### Crystals that contain silver compared by density and volume per atom

Here are 14 crystals that contain silver with their density and volume per atom. The values come from PET-OMat-S+D3(BJ) calculations run in UPET. The mean atomic mass is taken from the formula, not from any of the calculations.

<table>
<tr><th>crystal</th><th>structure</th><th>mean atomic mass (u)</th><th>density (g/cm³)</th><th>volume per atom (Å³)</th></tr>
<tr><td>AgHF2</td><td>R-3m</td><td>36.7</td><td>4.229</td><td>14.42</td></tr>
<tr><td>AlAgS2</td><td>R-3m</td><td>49.7</td><td>4.290</td><td>19.25</td></tr>
<tr><td>AlAgSeS</td><td>I2_12_12_1</td><td>61.5</td><td>4.556</td><td>22.40</td></tr>
<tr><td>K2VAgTe4</td><td>Fddd</td><td>93.4</td><td>4.784</td><td>32.43</td></tr>
<tr><td>CdAg2SnS4</td><td>I-42m</td><td>71.9</td><td>4.944</td><td>24.14</td></tr>
<tr><td>AlAgSe2</td><td>R-3m</td><td>73.2</td><td>5.348</td><td>22.73</td></tr>
<tr><td>CuAg2PSe4</td><td>I-4</td><td>78.3</td><td>5.696</td><td>22.82</td></tr>
<tr><td>In4CuAgAs2Te4</td><td>C222</td><td>107.6</td><td>5.855</td><td>30.51</td></tr>
<tr><td>Ag3SbS3</td><td>R3c</td><td>77.4</td><td>6.040</td><td>21.27</td></tr>
<tr><td>Ag2CO3</td><td>P2_1/m</td><td>46.0</td><td>6.084</td><td>12.54</td></tr>
<tr><td>AlAgO2</td><td>R-3m</td><td>41.7</td><td>6.266</td><td>11.05</td></tr>
<tr><td>AgNbO3</td><td>R3c</td><td>49.8</td><td>6.625</td><td>12.47</td></tr>
<tr><td>CoAgO2</td><td>P6_3/mmc</td><td>49.7</td><td>7.585</td><td>10.88</td></tr>
<tr><td>LuAgTeSe</td><td>R3m</td><td>122.4</td><td>8.202</td><td>24.77</td></tr>
</table>

- As a rule, a larger volume per atom goes along with a higher mean atomic mass in this table, though it doesn't hold for every pair.
- AgHF2 doesn't fit that tendency. Its volume per atom is larger than that of CoAgO2 (14.42 Å³ against 10.88 Å³), yet its mean atomic mass is lower (36.7 u against 49.7 u).
- The volume per atom ranges from 10.88 Å³ for CoAgO2 up to 32.43 Å³ for K2VAgTe4.
- Down one group of the periodic table, AlAgO2 11.05 Å³, AlAgS2 19.25 Å³, AlAgSe2 22.73 Å³, the volume per atom climbs at each step.